The table lists the density of states near the Fermi level and work function of 11 films that contain lanthanum, calculated with PBE in Quantum ESPRESSO.

```
crystal	crystal structure	film	DOS within 0.2 eV of the Fermi level (states/eV per atom)	work function (eV)
La3Ga(111)	Cu3Au type	14.3 Å	1.27	2.971
LaHg(110)	CsCl type	5.5 Å	1.57	3.007
La2CuSi(110)	P4/mmm	10.3 Å	0.78	3.056
La2CdCu2(100)	Cmmm	6.5 Å	1.12	3.226
LaNiC2(010)	Amm2	6.9 Å	0.56	3.459
La2AlPtSi2(100)	Imm2	6.4 Å	0.81	3.702
LaMnFeGe2(100)	I-4m2	4.1 Å	0.90	3.746
LaNi2B2C(100)	I4/mmm	3.8 Å	0.59	3.839
NaLaGa8(010)	C2/m	8.9 Å	0.39	3.890
LaAl2Pb2(10-11)	P-3m1	7.3 Å	0.54	3.929
LaRuSi3(100)	I4mm	4.3 Å	0.63	4.099
```

The work function and the density of states near the Fermi level tend to move in opposite directions: where the work function is larger, the density of states near the Fermi level is usually lower. An exception appears with LaMnFeGe2(100), whose work function of 3.746 eV exceeds that of La2CuSi(110) (3.056 eV). Its density of states near the Fermi level, 0.90 states/eV per atom, is nevertheless higher than that of La2CuSi(110), 0.78 states/eV per atom. The largest work function in the table belongs to LaRuSi3(100) (4.099 eV), the smallest to La3Ga(111) (2.971 eV).